**Table of Poisson's ratio, Drude plasma energy, longitudinal speed of sound and elastic constant C11 for crystals that contain tungsten**

Calculations with PBEsol, run in the unnamed code, provide the Poisson's ratio, Drude plasma energy, longitudinal speed of sound and elastic constant C11 of the 17 crystals that contain tungsten below.

```
crystal,Poisson's ratio,Drude plasma energy (eV),longitudinal speed of sound (km/s),C11 (GPa)
NbWSi3Ge (P4mm),0.1818,3.7,6.98,327
WSiGe (I4mm),0.1860,2.8,6.24,385
TaW2CN2 (P-6m2),0.2363,4.8,6.79,717
TaWMoP3 (P3m1),0.2541,4.6,6.33,345
TaWC (P3m1),0.2603,5.8,5.73,544
Nb2W2CN (P4mm),0.2653,5.0,6.55,537
WMoC (P3m1),0.2768,6.8,6.38,528
AlWMoC (P3m1),0.2843,4.2,6.23,365
ZrWN (P3m1),0.2845,5.0,5.95,431
TaW2Mo (P4mm),0.3035,7.3,5.21,486
NbW3 (P4/mmm),0.3059,7.3,5.25,453
TiIrWMo (F-43m),0.3083,4.4,5.53,440
Nb2W3 (R-3m),0.3251,7.0,5.17,399
PtWGe2 (Heusler),0.3309,5.1,4.58,353
TiTaW2 (P4mm),0.3474,6.8,4.57,340
TaNb2W (Heusler),0.3773,8.7,4.72,322
WMoN2 (P3m1),0.3813,5.2,6.04,374
```

A higher Poisson's ratio generally goes along with a lower longitudinal speed of sound in this table, although the trend is not strict. Against the trend, the longitudinal speed of sound of WMoN2 is higher than that of TaW2Mo, 6.04 km/s against 5.21 km/s, although its Poisson's ratio is higher, 0.3813 against 0.3035. With Poisson's ratios of 0.3773 and 0.3813, TaNb2W and WMoN2 are close in Poisson's ratio. Their longitudinal speeds of sound, 4.72 km/s and 6.04 km/s, are not. No crystal here exceeds WMoN2 in Poisson's ratio (0.3813), and none falls below NbWSi3Ge (0.1818). The mean Poisson's ratio is 0.2329 for the 3 crystals that contain germanium and 0.3007 for all other entries.